## Computed volume per atom, effective electron mass and band gap across crystals of space group Amm2

This table summarizes volume per atom, effective electron mass and band gap of 9 crystals of space group Amm2, as computed at the r2SCAN+rVV10 level with VASP 6.6.1.

| crystal | volume per atom (Å³) | electron mass (mₑ) | band gap (eV) |
|---|---|---|---|
| GaBAsN | 16.3 | 0.571 | 1.72 |
| RbNaTa2O6 | 12.6 | 0.424 | 2.63 |
| Al3B5N8 | 10.9 | 0.515 | 2.98 |
| Al2B4P3N3 | 14.0 | 0.644 | 0.94 |
| GaB2N3 | 10.1 | 0.557 | 3.76 |
| GaBN2 | 11.0 | 0.550 | 3.18 |
| Al2B4As3N3 | 15.2 | 0.604 | 0.81 |
| AlBAsN | 16.2 | 0.518 | 1.61 |
| InBAsN | 19.4 | 0.252 | 1.23 |

Volumes per atom range from 10.1 Å³ for GaB2N3 to 19.4 Å³ for InBAsN. In general, volume per atom falls as band gap rises in this set. This does not hold for GaBAsN and Al2B4P3N3: GaBAsN has the larger band gap (1.72 eV against 0.94 eV), but its volume per atom is larger (16.3 Å³ against 14.0 Å³). The 4 crystals that contain arsenic have a mean volume per atom of 16.8 Å³, the others 11.7 Å³.

No conclusion on whether these crystals can be made follows from the calculations, and some have never been made.